Mean nearest-neighbour distance, Young's modulus, minimum optical phonon frequency and longitudinal speed of sound of crystals of three elements

The table below gives the mean nearest-neighbour distance, Young's modulus, minimum optical phonon frequency and longitudinal speed of sound of 12 crystals of three elements, calculated with rigid-ion Morse in LAMMPS.

| crystal | mean nearest-neighbour distance (Å) | Young's modulus (GPa) | min. optical phonon at Γ (cm⁻¹) | longitudinal speed of sound (km/s) |
|---|---|---|---|---|
| BaSiO3 (Amm2) | 1.85 | 126.68 | 139 | 5.5 |
| ScAlO3 (cubic perovskite) | 1.99 | 275.31 | -205 | 9.1 |
| Mg2Co3O5 (Imm2) | 1.98 | 87.36 | 75 | 6.2 |
| Li4SiO4 (Cmcm) | 1.78 | 118.19 | 92 | 8.6 |
| CaTiO3 (cubic perovskite) | 2.08 | 263.38 | 129 | 9.0 |
| Zn2SiO4 (Pbam) | 1.86 | 240.70 | 99 | 7.5 |
| ZrGeO4 (Pmmm) | 1.96 | 317.51 | -97 | 8.8 |
| Ti2GeO6 (C222) | 1.74 | 52.40 | 13 | 6.8 |
| Li2Sn2O5 (Ccc2) | 1.91 | 29.74 | 57 | 4.0 |
| Ba6GeO8 (Fm-3m) | 2.33 | 89.97 | 56 | 4.4 |
| SnSiO4 (Pnc2) | 1.71 | 265.94 | 171 | 7.6 |
| Mg6ZnO7 (C2/m) | 2.11 | 256.16 | 143 | 8.7 |

The Young's modulus and the longitudinal speed of sound broadly rise together: entries whose Young's modulus is higher mostly have a longitudinal speed of sound that is higher too. One departure from the trend involves BaSiO3 and Ti2GeO6. The Young's modulus is 126.68 GPa for BaSiO3 and 52.40 GPa for Ti2GeO6, whereas the longitudinal speed of sound is 5.5 km/s and 6.8 km/s respectively, so the longitudinal speed of sound of BaSiO3 is lower despite its higher Young's modulus.

In the same way, although the Young's modulus of Zn2SiO4 (240.70 GPa) is higher than that of Li4SiO4 (118.19 GPa), the longitudinal speed of sound of Zn2SiO4 (7.5 km/s) is lower than that of Li4SiO4 (8.6 km/s). The highest Young's modulus in the table belongs to ZrGeO4 (317.51 GPa). The lowest Young's modulus belongs to Li2Sn2O5 (29.74 GPa).

The phonon frequencies are tabulated with imaginary modes given a negative sign. A structure with one or more of these is not stable in this form.